# Calculated band gaps of crystals of space group P3m1

This section reports band gaps of 8 crystals of space group P3m1, computed with WC in Quantum ESPRESSO 7.5. The calculations were performed on structures previously relaxed with r2SCAN. The column of mean atomic mass is included for reference and is determined by composition alone.

<table>
<tr><th>crystal</th><th>mean atomic mass (u)</th><th>band gap (eV)</th></tr>
<tr><td>BaTiO3</td><td>46.6</td><td>2.079</td></tr>
<tr><td>Cd5HgS6</td><td>79.6</td><td>0.496</td></tr>
<tr><td>In2SbP</td><td>95.6</td><td>0.000</td></tr>
<tr><td>ZrW2MoN4</td><td>76.4</td><td>0.000</td></tr>
<tr><td>In3SbAsP</td><td>95.4</td><td>0.000</td></tr>
<tr><td>SrAlSiH</td><td>35.9</td><td>0.569</td></tr>
<tr><td>SrAlSnH</td><td>58.6</td><td>0.584</td></tr>
<tr><td>SrAlGeH</td><td>47.1</td><td>0.651</td></tr>
</table>

No monotonic change of the band gap is found in the series SrAlSiH 0.569 eV, SrAlGeH 0.651 eV, SrAlSnH 0.584 eV. Crystals with a larger band gap tend to have a lower mean atomic mass, though not in every case. SrAlGeH and SrAlSiH do not follow this tendency. SrAlGeH has the larger band gap (0.651 eV against 0.569 eV), but its mean atomic mass (47.1 u) is higher than that of SrAlSiH (35.9 u).